# A table of distance to the site's neighbours and change in volume per atom for chlorine-doped crystals that contain oxygen

The values in the table below are the distance to the site's neighbours and change in volume per atom of 14 chlorine-doped crystals that contain oxygen, calculated with PET-OMat-S using UPET.

```
crystal	crystal structure	defect	mean distance to neighbours (Å)	change in volume (%)
LaPO4	I4_1/amd	Cl-doped, cell of 36 atoms	2.0781	2.7
CaCO3	R-3c	Cl-doped, cell of 40 atoms	2.1880	3.6
Cu2O	Pn-3m	Cl-doped, cell of 24 atoms	2.2000	6.5
CaTiGeO5	C2/c	Cl-doped, cell of 32 atoms	2.2148	3.3
V2O5	Pnma	Cl-doped, cell of 28 atoms	2.2703	-2.1
BaLa2PdO5	P4/mbm	Cl-doped, cell of 36 atoms	2.2742	3.1
LiTiO2	R-3m	Cl-doped, cell of 28 atoms	2.3095	4.6
GeSnO4	Cmmm	Cl-doped, cell of 24 atoms	2.3785	6.8
Al2CO	Ima2	Cl-doped, cell of 32 atoms	2.3803	5.0
SrTiO3	P4/mmm	Cl-doped, +1.5% biaxial strain in the (001) plane, cell of 30 atoms	2.4118	4.6
Zn2CdO3	P6_3mc	Cl-doped, cell of 36 atoms	2.4905	3.3
Nb2O5	C2/c	Cl-doped, cell of 28 atoms	2.4924	5.0
NbBiO4	Pnna	Cl-doped, cell of 48 atoms	2.5631	4.0
KNbO3	Amm2	Cl-doped, cell of 40 atoms	2.5648	3.0
```

No crystal in the table has a distance to the site's neighbours above that of Cl-doped KNbO3, which is 2.5648 Å, or below that of Cl-doped LaPO4, which is 2.0781 Å. As far as this table goes, the change in volume per atom shows no clear dependence on the distance to the site's neighbours. The mean distance to the site's neighbours is 2.5401 Å for the 3 crystals that contain niobium and 2.2905 Å for all the others.